# The transverse speed of sound, Poisson's ratio and minimum optical phonon frequency of crystals that contain iridium

Each of the 17 crystals that contain iridium in the table has its transverse speed of sound, Poisson's ratio and minimum optical phonon frequency from a calculation with PET-OMAD-S, run in UPET 0.3.1.

```
crystal	transverse speed of sound (km/s)	Poisson's ratio	min. optical phonon at Γ (cm⁻¹)
CuIr (P-1)	1.81	0.39	31.2
LaIr2 (cubic Laves)	1.89	0.36	52.4
Li2GaIr (F-43m)	2.11	0.33	172.5
Cu2AgIr (P3m1)	2.20	0.34	56.0
Ir2P (antifluorite)	2.36	0.36	182.1
PtIrSi (half-Heusler)	2.37	0.34	185.6
CaIrSi3 (I4mm)	2.42	0.35	131.2
Hf2TiIrSi4 (Pm)	2.49	0.33	70.5
AlCuIr (Imma)	2.50	0.33	-62.8
Ir3Si2 (P-3m1)	2.53	0.33	134.5
PtIrSi2 (Pmn2_1)	2.61	0.32	58.8
Nb2PtIrMo4 (Pm)	2.67	0.34	87.0
CuIr3 (P-6m2)	2.78	0.29	84.6
TiAgIr2 (P4/mmm)	2.81	0.29	103.0
NiIrRu2 (P-6m2)	3.17	0.29	126.8
NbIr3 (Cu3Au type)	3.17	0.24	136.4
IrRu (P-3m1)	3.27	0.27	105.1
```

As a rule, though not without exceptions, a higher Poisson's ratio goes with a lower transverse speed of sound in this table. Compare CaIrSi3 with Li2GaIr: a higher Poisson's ratio for CaIrSi3 (0.35 against 0.33) comes with a higher transverse speed of sound (2.42 km/s against 2.11 km/s). IrRu has the highest transverse speed of sound in the table, 3.27 km/s, and CuIr has the lowest, at 1.81 km/s. Phonon frequencies below zero in the table are imaginary frequencies. Their presence means the structure cannot be stable in this form.